## Results for crystals of space group P2/m that contain copper: density, formation energy and lattice parameter a

I used UPET with PET-OMat-S to calculate the density, formation energy and lattice parameter a for 15 crystals of space group P2/m that contain copper. The table gives the values I obtained. I did not calculate the mean atomic mass, since it can be worked out from the chemical formula alone.

```
crystal	density (g/cm³)	formation energy (eV/atom)	a (Å)	mean atomic mass (u)
Ni3Cu3Ir2	12.61	0.0845	4.5505	93.89
Co4NiCu2Pt	10.81	0.0818	4.3621	77.07
NiCu2Ag	9.36	0.1420	4.5070	73.41
NiCu	9.06	0.0173	4.3471	61.12
Co3Ni4Cu	9.02	0.0420	4.9787	59.39
Al3Cu2Ru5	8.90	-0.1887	6.6527	71.34
CoNiCuAgSn4	8.23	-0.0628	5.2427	95.49
In6CoCu2Ag3	7.90	0.0407	5.4885	99.88
TiNbCu2	7.57	0.0117	4.8167	66.97
AlNiCu2	7.34	-0.2505	4.1902	53.19
Al5Cu2Ru3	6.99	-0.5672	6.5391	56.52
Al3Cu2Ag	5.97	-0.0972	4.5547	52.65
Ti3Al2Cu	4.66	-0.2926	4.9009	43.52
Al2Cu	4.49	-0.0846	4.7988	39.17
Cr2CuS4	4.23	-0.5477	5.6693	42.25
```

Crystals with a higher density mostly have a higher formation energy as well, though this is a tendency and not a strict rule. An example that breaks the pattern is Al3Cu2Ru5 compared with TiNbCu2. Its density (8.90 g/cm³) is higher than that of TiNbCu2 (7.57 g/cm³), and still its formation energy (−0.1887 eV/atom) is lower than the 0.0117 eV/atom of TiNbCu2. AlNiCu2 and Al2Cu also do not follow the pattern. With 7.34 g/cm³, AlNiCu2 has the higher density of the two (Al2Cu has 4.49 g/cm³), but its formation energy is lower: −0.2505 eV/atom for AlNiCu2 and −0.0846 eV/atom for Al2Cu. The 6 crystals that contain aluminium have a mean formation energy of −0.2468 eV/atom, while the others have a mean of −0.0212 eV/atom.